Listed are 6 crystals of space group P6_3/mmc with their Fermi velocity and minimum optical phonon frequency, as calculated in GPAW with PBEsol.

| crystal | mean Fermi velocity (×10⁵ m/s) | min. optical phonon at Γ (cm⁻¹) |
|---|---|---|
| Sr | 2.41 | 29.05 |
| TaSn | 2.98 | −53.93 |
| TaGe | 4.23 | 32.06 |
| AlC | 4.88 | 148.06 |
| NbC | 5.89 | 241.62 |
| Ag | 13.48 | 53.15 |

In most pairs of crystals, the one with the higher minimum optical phonon frequency also had the higher Fermi velocity. Against this tendency, Sr had a higher minimum optical phonon frequency than TaSn (29.05 cm⁻¹ and −53.93 cm⁻¹) but a lower Fermi velocity (2.41 ×10⁵ m/s and 2.98 ×10⁵ m/s). Of the crystals listed, NbC had the highest minimum optical phonon frequency, 241.62 cm⁻¹, and TaSn the lowest minimum optical phonon frequency, −53.93 cm⁻¹.

Imaginary phonon frequencies were listed in the table as negative numbers. Any such entry meant that the structure was not stable as it stood.